A table of effective electron mass and minimum direct gap for crystals that contain tellurium

We report the effective electron mass and minimum direct gap of 9 crystals that contain tellurium, calculated at the RPBE level with GPAW. The structures used here come from relaxations with PBEsol. The formula alone determines the mean atomic mass listed in the table.

| crystal | electron mass (mₑ) | mean atomic mass (u) | minimum direct gap (eV) |
|---|---|---|---|
| ZnCd2Te3 (Cmc2_1) | 0.09 | 112.17 | 1.036 |
| Zn3Te2Se (P3m1) | 0.11 | 88.39 | 0.855 |
| Zn4TeS3 (P3m1) | 0.16 | 60.66 | 0.469 |
| GaInTeS (Pmn2_1) | 0.25 | 86.05 | 1.115 |
| Mg2Pb4TeSe4S (Amm2) | 0.22 | 112.75 | 0.780 |
| CdPbTe2 (R3m) | 0.45 | 143.70 | 1.502 |
| Cd4HgTe5 (I-4) | 0.05 | 128.82 | 0.608 |
| ZnBeTeSe (P3m1) | 0.22 | 70.24 | 1.299 |
| Ge2Pb4TeSe4S (Amm2) | 1.13 | 120.80 | 0.602 |

We find the smallest effective electron mass for Cd4HgTe5, 0.05 mₑ, and the largest for Ge2Pb4TeSe4S, 1.13 mₑ. In this set, minimum direct gap and effective electron mass appear unrelated. The minimum direct gap barely separates Cd4HgTe5 (0.608 eV) from Ge2Pb4TeSe4S (0.602 eV), whereas the effective electron mass does (0.05 mₑ versus 1.13 mₑ).